**Effective electron mass and effective hole mass for crystals of space group Fm-3m**

Below are the effective electron mass and effective hole mass of 8 crystals of space group Fm-3m, as calculated using PBE in CP2K. Relaxed structures from PBEsol served as the starting point for these calculations. Mean atomic masses are taken from the formulae rather than from the calculations.

```
crystal    electron mass (mₑ)  mean atomic mass (u)  hole mass (mₑ)
Ca6TiO8                  1.31                    28            1.19
HfTiPb2O6                0.79                    74            0.43
ZrTiPb2O6                0.70                    65            0.44
KNa2TlF6                 0.65                    40            1.85
BaTi2PbO6                0.60                    54            0.85
LaYGa2O6                 0.48                    46            0.79
Ba2ZrHfO6                0.46                    64            1.14
HfSnPb2O6                0.27                    81            0.51
```

Crystals whose mean atomic mass is higher mostly show a smaller effective hole mass. Ba2ZrHfO6 and LaYGa2O6 are an exception: the mean atomic mass of Ba2ZrHfO6 is higher (64 u against 46 u), but its effective hole mass of 1.14 mₑ is larger than that of LaYGa2O6 (0.79 mₑ). For the 4 entries that contain lead, the mean effective hole mass is 0.56 mₑ. The remaining entries have a mean of 1.24 mₑ. For effective hole mass, the extremes are KNa2TlF6 at 1.85 mₑ and HfTiPb2O6 at 0.43 mₑ, the former being the largest and the latter the smallest in the table. ZrTiPb2O6 and Ba2ZrHfO6 are almost level on mean atomic mass, at 65 u and 64 u, yet the effective hole mass is 0.44 mₑ for the one and 1.14 mₑ for the other.